We calculated the bulk modulus, longitudinal speed of sound, minimum optical phonon frequency and mean nearest-neighbour distance of 12 crystals that contain chlorine with LDA, using VASP 6.6.1. The table collects the results.

| crystal | structure | bulk modulus (GPa) | longitudinal speed of sound (km/s) | min. optical phonon at Γ (cm⁻¹) | mean nearest-neighbour distance (Å) |
|---|---|---|---|---|---|
| Tl2TeCl6 | Fm-3m | 28.1 | 2.8 | -45.11 | 2.7231 |
| Cs2Sn2Br3Cl3 | Cm | 27.7 | 3.2 | 14.49 | 2.9649 |
| Li5Br2Cl3 | R-3m | 37.7 | 4.9 | 51.74 | 2.5366 |
| Cs2ICl | R-3m | 15.9 | 2.5 | 52.90 | 3.4781 |
| CuSbCl4 | P2/m | 40.0 | 3.7 | 54.51 | 2.4627 |
| Ba2NCl | R-3m | 51.7 | 3.9 | 68.50 | 2.8578 |
| BaCaCl2F2 | P4mm | 62.9 | 4.8 | 104.91 | 2.5921 |
| Sr2NCl | R-3m | 60.5 | 5.0 | 113.71 | 2.6887 |
| BaCl2 | fluorite | 39.0 | 3.9 | 144.44 | 3.1027 |
| SrCl2 | fluorite | 44.2 | 4.5 | 155.67 | 2.9499 |
| CaClF | P4/nmm | 71.0 | 6.0 | 155.88 | 2.4949 |
| CaCl2 | fluorite | 50.1 | 5.3 | 176.40 | 2.8265 |

Crystals with a higher longitudinal speed of sound mostly have a higher bulk modulus too. Li5Br2Cl3 and Ba2NCl go against this. Li5Br2Cl3 has the higher longitudinal speed of sound, 4.9 km/s to 3.9 km/s, while its bulk modulus of 37.7 GPa is lower than the 51.7 GPa of Ba2NCl. The longitudinal speed of sound ranges from 2.5 km/s for Cs2ICl up to 6.0 km/s for CaClF. Averaged over the 3 crystals that contain calcium, the longitudinal speed of sound is 5.4 km/s. Over the remaining ones it is 3.8 km/s.

One thing to read off this table: a negative frequency here is an imaginary frequency written with a minus sign. Where one appears, the structure is not stable in this form.